## Band gap and effective electron mass of crystals that contain aluminium

This entry covers 15 crystals that contain aluminium. Their band gap and effective electron mass were calculated with RPBE, using SIESTA. All calculations start from structures that had been relaxed with PBE.

| crystal | band gap (eV) | electron mass (mₑ) |
|---|---|---|
| ScAlO3 (C2/m) | 4.1 | 1.429 |
| SrZrAl2O6 (Imm2) | 3.5 | 1.253 |
| HfAl2PbO6 (Imm2) | 3.1 | 1.157 |
| La2LuAlO6 (P4/mmm) | 1.4 | 0.714 |
| La2ScAlO6 (P4/mmm) | 3.0 | 0.686 |
| LuAlSe3 (C2/m) | 1.4 | 0.551 |
| Al2B2PN3 (Cm) | 1.8 | 0.501 |
| ScAl2GaO6 (R3) | 4.2 | 0.432 |
| LuYAl2O6 (P-3m1) | 3.5 | 0.394 |
| Al2Ga5N7 (R-3m) | 1.1 | 0.296 |
| La2TaAlO7 (Cmmm) | 0.7 | 0.294 |
| Al2GaInO6 (R3) | 3.0 | 0.286 |
| AlGaS3 (C2/m) | 1.4 | 0.173 |
| Al2GaIn3N6 (P3m1) | 0.5 | 0.112 |
| Al2In4As3P3 (P3m1) | 0.6 | 0.063 |

Of all entries, ScAl2GaO6 shows the largest band gap (4.2 eV). The smallest band gap belongs to Al2GaIn3N6 (0.5 eV). The effective electron mass and the band gap tend to rise together. Some crystals do not follow this. La2LuAlO6 and LuYAl2O6 do not fit the tendency. The effective electron mass is 0.714 mₑ for La2LuAlO6 and 0.394 mₑ for LuYAl2O6. The band gap is 1.4 eV for La2LuAlO6 and 3.5 eV for LuYAl2O6, so the band gap of La2LuAlO6 is smaller. Split the table into the 3 crystals that contain scandium and the rest. The mean band gap is 3.8 eV for the first group and 1.8 eV for the second.